# Results for crystals of two elements: maximum zone-centre phonon frequency without LO shift, minimum optical phonon frequency and volume per atom

Below are the calculated maximum zone-centre phonon frequency without LO shift, minimum optical phonon frequency and volume per atom of 6 crystals of two elements. The calculations used RPBE as implemented in GPAW 26.7.0.

<table>
<tr><th>crystal</th><th>max. phonon at Γ, no LO shift (cm⁻¹)</th><th>min. optical phonon at Γ (cm⁻¹)</th><th>volume per atom (Å³)</th></tr>
<tr><td>SiC (P6_3mc)</td><td>885</td><td>189.6</td><td>10.7</td></tr>
<tr><td>RuAs2 (Pnnm)</td><td>287</td><td>123.7</td><td>17.5</td></tr>
<tr><td>Al3Co (P4/mmm)</td><td>304</td><td>92.3</td><td>14.5</td></tr>
<tr><td>InN (wurtzite)</td><td>530</td><td>84.2</td><td>16.4</td></tr>
<tr><td>PbF2 (fluorite)</td><td>228</td><td>68.1</td><td>18.7</td></tr>
<tr><td>HgTe (wurtzite)</td><td>117</td><td>19.9</td><td>38.5</td></tr>
</table>

The volume per atom ranges from 10.7 Å³ for SiC to 38.5 Å³ for HgTe. There is a general tendency for a larger volume per atom to go with a lower maximum zone-centre phonon frequency without LO shift. The comparison of InN with Al3Co runs against the tendency: the volume per atom of InN is larger (16.4 Å³ against 14.5 Å³), whereas its maximum zone-centre phonon frequency without LO shift is higher (530 cm⁻¹ against 304 cm⁻¹).